### Band gaps of crystals that contain lead

For 15 crystals that contain lead, the band gaps were calculated with PBE using GPAW, and the results are collected in the table below. Each crystal structure was first relaxed with r2SCAN, and the calculations were then performed on the relaxed structures. Note the mean atomic mass column: it comes straight from the formula rather than from the calculations.

```
crystal        structure  band gap (eV)  mean atomic mass (u)
Sr2HfPbO6           C2/m            2.4                 65.69
PbSe2             rutile            0.0                121.71
Si2Ge3Pb          Pmn2_1            0.0                 80.21
CdPbSe2             P3m1            1.0                119.39
CdPbS2              P3m1            1.2                 95.93
Si4GeSn2PbO16         Cm            1.7                 36.90
CdPbTe2             P3m1            0.8                143.70
Si5Ge6Pb            P3m1            0.0                 65.28
HfTiPb2O6           P4mm            2.4                 73.68
PbS             P4_2/mmc            0.0                119.63
TiPbS3              P4mm            0.2                 70.25
PbTe           rock salt            0.9                167.40
SnPb3Te4          P4/mmm            0.4                156.34
SnPb2S3           I4/mmm            0.0                104.88
V3Pb               Pm-3n            0.0                 90.01
```

In this table there is no clear relation between the band gap and the mean atomic mass. The mean band gap is 2.2 eV among the 3 crystals that contain oxygen and 0.4 eV among the remainder. The band gap decreases steadily along the series CdPbS2 1.2 eV, CdPbSe2 1.0 eV, CdPbTe2 0.8 eV, in which a single element is replaced by the next one down its group.